**Density of states near the Fermi level, change in volume per atom and substitution energy of cobalt-doped crystals**

We calculate the density of states near the Fermi level, change in volume per atom and substitution energy of 9 cobalt-doped crystals with r2SCAN+rVV10 in the unnamed code and collect the values in the table below.

| crystal | crystal structure | defect | DOS within 0.4 eV of the Fermi level (states/eV per atom) | change in volume (%) | substitution energy (eV) |
|---|---|---|---|---|---|
| ThNi2B2C | I4/mmm | Co-doped, cell of 30 atoms | 0.5 | −0.193 | 0.3 |
| Al3Ni2 | P-3m1 | Co-doped, cell of 45 atoms | 0.3 | −0.084 | 0.6 |
| Ni2Si3 | P6_3/mmc | Co-doped, cell of 30 atoms | 0.3 | −0.192 | 0.1 |
| MnAl12 | Im-3 | Co-doped, cell of 52 atoms | 0.3 | −0.052 | 0.0 |
| Mn3Al10 | P6_3/mmc | Co-doped, cell of 26 atoms | 0.4 | −1.020 | −0.3 |
| Ti | hcp | Co-doped, cell of 36 atoms | 1.2 | −1.535 | 0.8 |
| NaTiO2 | R3m | Co-doped, cell of 28 atoms | 0.2 | 0.763 | 2.3 |
| Mn2Al | I4/mmm | Co-doped, cell of 27 atoms | 0.8 | −0.122 | 0.1 |
| VIr3 | Cu3Au type | Co-doped, cell of 32 atoms | 0.6 | −0.834 | 0.8 |

A higher density of states near the Fermi level tends to go with a smaller change in volume per atom. Co-doped Mn2Al and Co-doped Mn3Al10 go against this tendency: Co-doped Mn2Al has the higher density of states near the Fermi level (0.8 states/eV per atom against 0.4 states/eV per atom), yet its change in volume per atom is larger (−0.122 % against −1.020 %). The change in volume per atom ranges from −1.535 % for Co-doped Ti to 0.763 % for Co-doped NaTiO2. The defect energies are for neutral defects, with atoms exchanged with the pure elements.